# Point defects in crystals that contain arsenic: defect formation energy and outward shift of the neighbours

The table below contains 7 point defects in crystals that contain arsenic. For each of them it gives the defect formation energy and outward shift of the neighbours, which were calculated with PET-MAD-S 1.6 using UPET 0.3.1.

| crystal | crystal structure | defect | defect formation energy (eV) | mean outward shift of neighbours (Å) |
|---|---|---|---|---|
| BiAs | R3m | Bi-on-As antisite, cell of 32 atoms | 0.4 | 0.173 |
| Sr4AuPt3As4 | Pmm2 | Pt vacancy (site 2 of 3), cell of 23 atoms | 1.0 | 0.058 |
| AlIn3Sb3As | R3m | As-on-In antisite (site 1 of 3), cell of 32 atoms | 0.3 | −0.074 |
| Sn4As3 | R-3m | As vacancy (site 1 of 2), cell of 27 atoms | 1.3 | −0.133 |
| Ga4SbAsP2 | I-4 | As vacancy, cell of 39 atoms | 3.6 | −0.160 |
| GaInBAs3 | P3m1 | In vacancy, cell of 23 atoms | 2.2 | −0.385 |
| Cd2AsP3 | C2 | P vacancy (next to 2 P), cell of 23 atoms | 1.7 | −0.588 |

The defect formation energy and the outward shift of the neighbours tend to run in opposite directions here: a higher defect formation energy usually comes with a smaller outward shift of the neighbours. The As vacancy in Ga4SbAsP2 and the P vacancy in Cd2AsP3 go against this tendency. The defect formation energy of the As vacancy in Ga4SbAsP2 (3.6 eV) is higher than that of the P vacancy in Cd2AsP3 (1.7 eV), yet its outward shift of the neighbours (−0.160 Å) is larger than the outward shift of the neighbours of the P vacancy in Cd2AsP3 (−0.588 Å). The highest defect formation energy in the table belongs to the As vacancy in Ga4SbAsP2, at 3.6 eV. The lowest belongs to the As-on-In antisite in AlIn3Sb3As, at 0.3 eV.

The defects are neutral, and their energies are for atoms exchanged with the pure elements.